# Computed band gaps across crystals of space group I-4m2 that contain oxygen

Using VASP 6.6.1 with PBE, we computed the band gaps for a set of 6 crystals of space group I-4m2 that contain oxygen, listed in the table that follows. The column with the mean atomic mass needs no calculation, since it follows from the chemical formula.

| crystal | band gap (eV) | mean atomic mass (u) |
|---|---|---|
| Mg2ZnO3 | 2.23 | 27.00 |
| NiGe3O4 | 0.58 | 42.57 |
| Zn3S2O | 1.11 | 46.04 |
| La2NbO5 | 0.00 | 56.34 |
| La2O3 | 0.00 | 65.16 |
| Bi2Te2O | 0.00 | 137.83 |

The band gap and the mean atomic mass pull in opposite directions. A larger band gap usually means a lower mean atomic mass. An exception to this trend shows up with Zn3S2O and NiGe3O4. Although Zn3S2O has the larger band gap of the two (1.11 eV against 0.58 eV), its mean atomic mass is higher, at 46.04 u against 42.57 u.